## Volume per atom, Poisson's ratio and transverse speed of sound for crystals of space group Imm2 that contain selenium

The volume per atom, Poisson's ratio and transverse speed of sound of 7 crystals of space group Imm2 that contain selenium were calculated with PET-OMat-S in UPET and are listed below.

\begin{tabular}{lrrr}
\hline
crystal & volume per atom (Å³) & Poisson's ratio & transverse speed of sound (km/s) \\
\hline
Hg5Te4Se & 35.67 & 0.31 & 1.4 \\
Hg3Te2Se & 34.82 & 0.33 & 1.4 \\
ZnCd2Te2Se & 31.78 & 0.32 & 1.8 \\
Hg5TeSe3S & 31.20 & 0.34 & 1.4 \\
Cd3SeS2 & 27.34 & 0.35 & 1.8 \\
Mg7SeS6 & 23.61 & 0.34 & 2.9 \\
Zn3SeS2 & 21.28 & 0.29 & 2.7 \\
\hline
\end{tabular}

Volume per atom: maximum 35.67 Å³ (Hg5Te4Se), minimum 21.28 Å³ (Zn3SeS2). The volume per atom tends to be smaller where the transverse speed of sound is higher. This does not hold for ZnCd2Te2Se and Hg5TeSe3S. The transverse speed of sound of ZnCd2Te2Se, 1.8 km/s, exceeds the 1.4 km/s of Hg5TeSe3S, but the volume per atom of ZnCd2Te2Se is larger: 31.78 Å³ against 31.20 Å³. The 4 crystals that contain tellurium have a mean volume per atom of 33.37 Å³, the others one of 24.08 Å³.